For 10 point defects in crystals that contain sulfur, the distance to the site's neighbours, maximum gap near the Fermi level and change in volume per atom were calculated with rev-vdW-DF2 using VASP 6.6.1, and the results are collected in the following table.

```
crystal    crystal structure                      defect  mean distance to neighbours (Å)  max. gap near the Fermi level (eV)  change in volume (%)
Mo4Te6SeS                 Pm                    16.7% Sb                            2.754                               0.238                 −2.04
W2TeSe2S                P3m1  Br-doped, cell of 24 atoms                            2.680                               0.340                  0.40
BiSCl                   Pnma                      25% Sb                            3.062                               0.683                  6.09
Bi2S3                   R-3m                    8.33% Sb                            3.022                               0.295                  1.20
Sb2S3                   C2/m  Ge-doped, cell of 30 atoms                            2.418                               0.535                 −2.13
W2SeS3                    Cm   P-doped, cell of 36 atoms                            2.433                               0.812                 −0.86
SnS                     Pnma                    6.25% In                            2.697                               0.448                 −0.82
WMoSe2S2               P-6m2   V-doped, cell of 24 atoms                            2.379                               0.643                 −1.15
Hf2Se3S                 P3m1  Zr-doped, cell of 24 atoms                            2.687                               0.297                  0.12
Mo4Se7S                   Pm  Cl-doped, cell of 24 atoms                            2.527                               0.581                 −0.88
```

With 3.062 Å, BiSCl with 25% Sb shows the largest distance to the site's neighbours of the set, whereas V-doped WMoSe2S2, at 2.379 Å, shows the smallest distance to the site's neighbours. In most cases, a crystal with a larger change in volume per atom also has a larger distance to the site's neighbours. Compared with Mo4Te6SeS with 16.7% Sb, Br-doped W2TeSe2S has the larger change in volume per atom (0.40 % against −2.04 %). Even so, its distance to the site's neighbours is smaller: 2.680 Å against 2.754 Å. Taken on their own, the 3 crystals that contain tungsten give a mean distance to the site's neighbours of 2.497 Å, against 2.738 Å for the rest.